**Properties of crystals that contain iodine: volume per atom and formation energy**

The table below gives the volume per atom and formation energy of 12 crystals that contain iodine, all calculated with PBE+D3 in CP2K.

<table>
<tr><th>crystal</th><th>volume per atom (Å³)</th><th>formation energy (eV/atom)</th></tr>
<tr><td>Cs2BaPbI6 (P4/mmm)</td><td>55.347</td><td>-1.654</td></tr>
<tr><td>Cs2Pb2IBr2Cl3 (Fmmm)</td><td>41.076</td><td>-1.611</td></tr>
<tr><td>Cs2Pb2I3Br2Cl (Fmmm)</td><td>45.662</td><td>-1.488</td></tr>
<tr><td>NaLaAsI (P4/mmm)</td><td>30.542</td><td>-1.409</td></tr>
<tr><td>CsSnI3 (cubic perovskite)</td><td>49.239</td><td>-1.276</td></tr>
<tr><td>KNaAgI3 (Pmm2)</td><td>39.580</td><td>-1.187</td></tr>
<tr><td>Cs4SnPI3 (P-6m2)</td><td>59.009</td><td>-1.132</td></tr>
<tr><td>Na3CuI4 (P-43m)</td><td>38.625</td><td>-1.107</td></tr>
<tr><td>CuAgHgI4 (P222)</td><td>35.542</td><td>-0.448</td></tr>
<tr><td>Al2GePbI2 (P3m1)</td><td>29.208</td><td>-0.244</td></tr>
<tr><td>Ag2IBr (P4/mmm)</td><td>26.173</td><td>-0.219</td></tr>
<tr><td>MgCuPI (P4/mmm)</td><td>21.032</td><td>-0.087</td></tr>
</table>

As a rule, though not without exceptions, the crystals whose volume per atom is larger have the lower formation energy. Compared with Cs2Pb2IBr2Cl3, Cs4SnPI3 has the larger volume per atom (59.009 Å³ against 41.076 Å³) and yet the higher formation energy (-1.132 eV/atom against -1.611 eV/atom). Of the crystals listed, Cs4SnPI3 has the largest volume per atom, at 59.009 Å³, and MgCuPI the smallest, at 21.032 Å³. Among the entries, 5 crystals contain caesium. Their mean volume per atom is 50.067 Å³, while that of the others is 31.529 Å³.

Calculations of this kind do not show whether all of these crystals can be made, and some exist only on paper.